## Calculated Fermi velocity and density of states near the Fermi level of crystals of space group I-4m2

For 10 crystals of space group I-4m2, I computed the Fermi velocity and density of states near the Fermi level with FLEUR at the LDA level, and the results are collected in the following table. Before these calculations, I relaxed the crystal structures with PBEsol. The column of mean atomic masses is derived from the formulas alone.

```json
[
  {"crystal": "NbAlAgRu", "mean Fermi velocity (×10⁵ m/s)": 3.2, "mean atomic mass (u)": 82.2, "DOS within 0.2 eV of the Fermi level (states/eV per atom)": 0.99},
  {"crystal": "TiAlAgRu", "mean Fermi velocity (×10⁵ m/s)": 3.4, "mean atomic mass (u)": 70.9, "DOS within 0.2 eV of the Fermi level (states/eV per atom)": 0.67},
  {"crystal": "TiSi", "mean Fermi velocity (×10⁵ m/s)": 3.9, "mean atomic mass (u)": 38.0, "DOS within 0.2 eV of the Fermi level (states/eV per atom)": 0.40},
  {"crystal": "TaGe", "mean Fermi velocity (×10⁵ m/s)": 5.8, "mean atomic mass (u)": 126.8, "DOS within 0.2 eV of the Fermi level (states/eV per atom)": 0.57},
  {"crystal": "PdSi", "mean Fermi velocity (×10⁵ m/s)": 6.8, "mean atomic mass (u)": 67.3, "DOS within 0.2 eV of the Fermi level (states/eV per atom)": 0.54},
  {"crystal": "PtSi", "mean Fermi velocity (×10⁵ m/s)": 7.5, "mean atomic mass (u)": 111.6, "DOS within 0.2 eV of the Fermi level (states/eV per atom)": 0.46},
  {"crystal": "InSi", "mean Fermi velocity (×10⁵ m/s)": 10.5, "mean atomic mass (u)": 71.5, "DOS within 0.2 eV of the Fermi level (states/eV per atom)": 0.47},
  {"crystal": "GaSi", "mean Fermi velocity (×10⁵ m/s)": 11.7, "mean atomic mass (u)": 48.9, "DOS within 0.2 eV of the Fermi level (states/eV per atom)": 0.42},
  {"crystal": "GaSb", "mean Fermi velocity (×10⁵ m/s)": 12.0, "mean atomic mass (u)": 95.7, "DOS within 0.2 eV of the Fermi level (states/eV per atom)": 0.39},
  {"crystal": "SiSn", "mean Fermi velocity (×10⁵ m/s)": 12.5, "mean atomic mass (u)": 73.4, "DOS within 0.2 eV of the Fermi level (states/eV per atom)": 0.40}
]
```

The density of states near the Fermi level ranges from 0.39 states/eV per atom for GaSb to 0.99 states/eV per atom for NbAlAgRu. As a tendency, the Fermi velocity and the density of states near the Fermi level run in opposite directions: the crystals whose Fermi velocity is higher mostly have a density of states near the Fermi level that is lower. InSi does not fit this tendency: its Fermi velocity is higher than that of TiSi (10.5 ×10⁵ m/s against 3.9 ×10⁵ m/s), yet its density of states near the Fermi level is higher (0.47 states/eV per atom against 0.40 states/eV per atom).